This table holds calculated volume per atom, formation energy and density for 7 crystals that contain sulfur. The method is PBEsol, and the program is CP2K. The mean atomic mass is derived from the formula alone.

| crystal | structure | volume per atom (Å³) | mean atomic mass (u) | formation energy (eV/atom) | density (g/cm³) |
|---|---|---|---|---|---|
| MgZn3S4 | P3m1 | 20.25 | 43.6 | -0.9770 | 3.574 |
| ZrHfSn2S8 | C222 | 26.03 | 63.6 | -0.8072 | 4.060 |
| SnS | P4_2/mmc | 27.57 | 75.4 | -0.1823 | 4.541 |
| ZnS | NiAs type | 16.11 | 48.7 | -0.5711 | 5.021 |
| Cd4TeSe2S | P3m1 | 29.24 | 95.9 | -0.5060 | 5.446 |
| TiPbS3 | cubic perovskite | 21.24 | 70.2 | -0.9025 | 5.492 |
| HgS | P6_3mc | 25.83 | 116.3 | -0.2189 | 7.478 |

Formation energy ranges from -0.9770 eV/atom for MgZn3S4 to -0.1823 eV/atom for SnS. A higher mean atomic mass tends to go with a higher formation energy. Compare TiPbS3 with ZnS. With 70.2 u, TiPbS3 has the higher mean atomic mass (against 48.7 u), yet its formation energy of -0.9025 eV/atom is lower than the -0.5711 eV/atom of ZnS.